Below are calculated elastic constant C44, formation energy, Young's modulus and elastic constant C33 for 6 crystals of space group R-3m that contain sulfur. The values come from WC calculations run in SIESTA 5.4.2.

| crystal | C44 (GPa) | formation energy (eV/atom) | Young's modulus (GPa) | C33 (GPa) |
|---|---|---|---|---|
| Pb2SO | 53.87 | −0.8543 | 90.6 | 116.1 |
| ZnPbS2 | 43.82 | −0.6646 | 86.8 | 138.5 |
| ZnSnS2 | 39.20 | −0.6246 | 77.8 | 117.0 |
| Hg2SeS | 34.10 | −0.2711 | 72.2 | 113.7 |
| InAgS2 | 15.50 | −0.4474 | 63.3 | 105.0 |
| Sn2SeS3 | 23.68 | −0.4865 | 60.7 | 83.9 |

Where the formation energy is higher, the elastic constant C44 is usually lower. The trend does not hold for Hg2SeS compared with InAgS2. With a formation energy of −0.2711 eV/atom against −0.4474 eV/atom, Hg2SeS still has the higher elastic constant C44, 34.10 GPa against 15.50 GPa. In the table, Pb2SO has the lowest formation energy, −0.8543 eV/atom, and Hg2SeS the highest, −0.2711 eV/atom.